### Point defects in crystals that contain oxygen: substitution energy, maximum gap near the Fermi level and change in volume per atom

The table lists the substitution energy, maximum gap near the Fermi level and change in volume per atom of 6 point defects in crystals that contain oxygen. All values were calculated with AM05 in SIESTA.

```
crystal	crystal structure	defect	substitution energy (eV)	max. gap near the Fermi level (eV)	change in volume (%)
ZnBeO2	I-42d	Bi-doped, cell of 32 atoms	4.84	1.7	5.4
ZnO	zinc blende	Pd-doped, cell of 32 atoms	4.35	0.4	1.4
Cu2O	Pn-3m	N-doped, cell of 24 atoms	2.12	0.5	-0.8
LiAg3O2	Ibam	Zn-doped, cell of 24 atoms	1.63	0.4	2.1
Ba3Nb2O8	R-3m	Ta-doped, cell of 26 atoms	-0.51	4.6	0.1
MgZn2CdO4	Pmm2	Ga-doped, −3% biaxial strain in the (100) plane, cell of 32 atoms	-1.71	0.9	-0.6
```

Within this set, the maximum gap near the Fermi level does not follow the substitution energy in any evident way.

The defect energies refer to neutral defects. Atoms are taken from or given to the pure elements.